## Formation energy and maximum atomic spin moment of crystals that contain barium

For 13 crystals that contain barium I have computed the formation energy and maximum atomic spin moment with PBEsol, using GPAW 26.7.0. The results are collected in the table below.

\begin{tabular}{lrr}
\hline
crystal & formation energy (eV/atom) & max. spin moment of an atom (μB) \\
\hline
Ba2FeTeO6 (Fm-3m) & -1.99 & 3.7 \\
Ba2FePbO6 (Fm-3m) & -1.86 & 2.8 \\
Ba2MnSiS6 (P-3m1) & -1.24 & 2.7 \\
BaMnO3 (P6\_3cm) & -2.29 & 2.7 \\
Ba2ReGeO6 (P-3m1) & -2.04 & 1.9 \\
Ba2NiWO6 (Fm-3m) & -2.35 & 1.6 \\
Ba3FeN3 (P6\_3/m) & -0.63 & 1.5 \\
BaFe2P2Br2 (C2/m) & -0.55 & 1.3 \\
BaCoO3 (P6\_3/mmc) & -1.89 & 0.8 \\
Ba4TaNbRu2O12 (I4/mmm) & -2.49 & 0.8 \\
BaTiCuH6 (F-43m) & -0.03 & 0.7 \\
BaCuO3 (P6\_3/mmc) & -1.31 & 0.4 \\
Ba2TiRuO6 (P4/mmm) & -2.52 & 0.2 \\
\hline
\end{tabular}

I have looked for a pattern linking formation energy and maximum atomic spin moment in these data and found none that is clear.

Whether all of these crystals can be synthesised is not something these calculations reveal, and some of them exist only on paper.